The table below lists 9 crystals that contain sodium with their band gap and formation energy, all calculated with SCAN in GPAW 26.7.0.

```
crystal                band gap (eV)  formation energy (eV/atom)
NaGaS2 (I-42d)                  3.19                      −1.133
KNaSe (half-Heusler)            2.55                      −1.203
NaSrP (half-Heusler)            2.05                      −0.963
NaSrSb (half-Heusler)           1.97                      −0.896
CsNaSe (half-Heusler)           1.93                      −1.058
NaSrAs (half-Heusler)           1.76                      −0.997
Na3Sb (Fm-3m)                   1.02                      −0.487
NaAu5 (P6/mmm)                  0.00                      −0.241
NaZn2CuH6 (Fm-3m)               0.00                       0.291
```

Broadly speaking, the crystals whose band gap is larger are the ones whose formation energy is lower. One exception is NaSrP compared with CsNaSe: NaSrP has the larger band gap of the two (2.05 eV against 1.93 eV), yet its formation energy is higher (−0.963 eV/atom against −1.058 eV/atom). The same happens with NaSrSb and NaSrAs. The band gap of NaSrSb, at 1.97 eV, is larger than the 1.76 eV of NaSrAs, but the formation energy of NaSrSb is higher, at −0.896 eV/atom against −0.997 eV/atom. Going down the group in the series NaSrP 2.05 eV, NaSrAs 1.76 eV, NaSrSb 1.97 eV, the band gap does not change in one direction throughout.